### Screening crystals of two elements by minimum direct gap and effective electron mass

Here we give the minimum direct gap and effective electron mass for 8 crystals of two elements. These are calculated values, obtained with TPSS in Quantum ESPRESSO 7.5. The crystal structures used here had been relaxed beforehand with r2SCAN.

\begin{tabular}{lrr}
\hline
crystal & minimum direct gap (eV) & electron mass (mₑ) \\
\hline
ZrO2 (fluorite) & 3.92 & 0.81 \\
MgO (rock salt) & 5.15 & 0.36 \\
SrS (rock salt) & 3.09 & 0.41 \\
HgF2 (fluorite) & 1.12 & 0.30 \\
RuP2 (Pnnm) & 1.00 & 0.69 \\
Cs2S3 (Cmc2\_1) & 1.69 & 0.69 \\
CaS2 (I4/mmm) & 1.75 & 0.60 \\
HfO2 (fluorite) & 3.94 & 0.83 \\
\hline
\end{tabular}

Set against the minimum direct gap, the effective electron mass of these crystals shows no evident trend. HfO2 has the largest effective electron mass in the set, at 0.83 mₑ, while the smallest effective electron mass belongs to HgF2, at 0.30 mₑ.